### Values of volume per atom and maximum zone-centre phonon frequency without LO shift for elemental crystals

This table covers 10 elemental crystals. For each crystal it gives volume per atom and maximum zone-centre phonon frequency without LO shift, as calculated with r2SCAN+rVV10 in VASP.

| crystal | structure | volume per atom (Å³) | max. phonon at Γ, no LO shift (cm⁻¹) |
|---|---|---|---|
| Te | P3_121 | 34.394 | 136.95 |
| Ge | diamond | 22.760 | 301.53 |
| Zr | hcp | 23.307 | 143.73 |
| S | P3_221 | 24.695 | 482.16 |
| Te | P3_221 | 34.398 | 137.16 |
| Sn | diamond | 34.904 | 194.32 |
| Yb | hcp | 39.173 | 79.29 |
| Si | diamond | 20.028 | 519.61 |
| C | diamond | 5.640 | 1326.14 |
| Fe | hcp | 9.812 | 344.47 |

A higher maximum zone-centre phonon frequency without LO shift mostly goes with a smaller volume per atom. This is a tendency, not a strict rule. Compare S with Ge. The maximum zone-centre phonon frequency without LO shift of S is higher: 482.16 cm⁻¹ against 301.53 cm⁻¹. The volume per atom of S is larger: 24.695 Å³ against 22.760 Å³. The volume per atom is largest for Yb (39.173 Å³). It is smallest for C (5.640 Å³).